# Computed Young's modulus and transverse speed of sound for crystals that contain silicon

The Young's modulus and transverse speed of sound of 10 crystals that contain silicon are given below. Each value is a calculated result. The calculations used MACE-MPA-0 in MACE.

| crystal | structure | Young's modulus (GPa) | transverse speed of sound (km/s) |
|---|---|---|---|
| Ga4SiPb | R3m | 18 | 1.0 |
| Ba2Sr2Si5Sn3 | Cm | 57 | 2.2 |
| Si3Ge2SnC2 | Cm | 90 | 2.7 |
| VPt2Si3 | Pmc2_1 | 200 | 2.8 |
| Si5Ge4C | Imm2 | 90 | 3.0 |
| Ca6AuSiN2 | Fm-3m | 86 | 3.1 |
| Zr2SiN3 | P-3m1 | 248 | 3.8 |
| Y2Si2O7 | C2/m | 151 | 3.9 |
| TiSi2GeO8 | Imm2 | 377 | 5.7 |
| Ge2SiN4 | spinel | 455 | 5.9 |

The transverse speed of sound mostly grows with the Young's modulus. A few crystals may break this pattern. VPt2Si3 and Ca6AuSiN2 go against this tendency. VPt2Si3 has the higher Young's modulus, 200 GPa against 86 GPa. Yet its transverse speed of sound is lower, 2.8 km/s against 3.1 km/s. 4 crystals contain germanium. Their mean transverse speed of sound is 4.3 km/s. The mean for the others is 2.8 km/s.